**Table of electron affinity and ionisation energy for films with (10-10) faces that contain nitrogen**

VASP 6.6.1 was used with HSE06 for all entries. The table holds electron affinity and ionisation energy. It covers 12 films with (10-10) faces that contain nitrogen. The geometries were not relaxed in this step. They had been relaxed with PBE before.

| crystal | crystal structure | film | electron affinity (eV) | ionisation energy (eV) |
|---|---|---|---|---|
| BN(10-10) | wurtzite | 6.6 Å | 1.1 | 6.6 |
| Sc2InN3(10-10) | P-3m1 | 11.3 Å | 3.3 | 4.1 |
| B6As2PN3(10-10) | P31m | 13.4 Å | 3.6 | 4.5 |
| Lu2Sc4Al3N9(10-10) | – | 8 Å, Lu at the surface | 2.7 | 3.9 |
| AlN(10-10) | wurtzite | 5.4 Å | 2.8 | 6.5 |
| InN(10-10) | wurtzite | 12.4 Å | 4.9 | 5.7 |
| Sc2GaN3(10-10) | P-3m1 | 10.9 Å | 2.9 | 4.9 |
| Y2Sc4Al3N9(10-10) | – | 8 Å, Y at the surface | 2.4 | 3.5 |
| Sc4Al3Ga2N9(10-10) | – | 8 Å, Ga at the surface | 4.9 | 5.8 |
| ScAlN2(10-10) | R-3m | 5.3 Å | 3.4 | 5.1 |
| Sc2AlN3(10-10) | – | 8 Å, Sc at the surface | 2.8 | 4.4 |
| ScAl2N3(10-10) | P-3m1 | 9.1 Å | 2.6 | 4.8 |

BN(10-10) has the highest ionisation energy in the table, at 6.6 eV. Y2Sc4Al3N9(10-10) has the lowest, at 3.5 eV. The ionisation energy and the electron affinity show no clear relation in this table.

BN(10-10) and AlN(10-10) are close in ionisation energy, with 6.6 eV and 6.5 eV. They differ clearly in electron affinity. The values are 1.1 eV and 2.8 eV. 8 of the crystals contain scandium. Their mean ionisation energy is 4.6 eV. For the others it is 5.8 eV.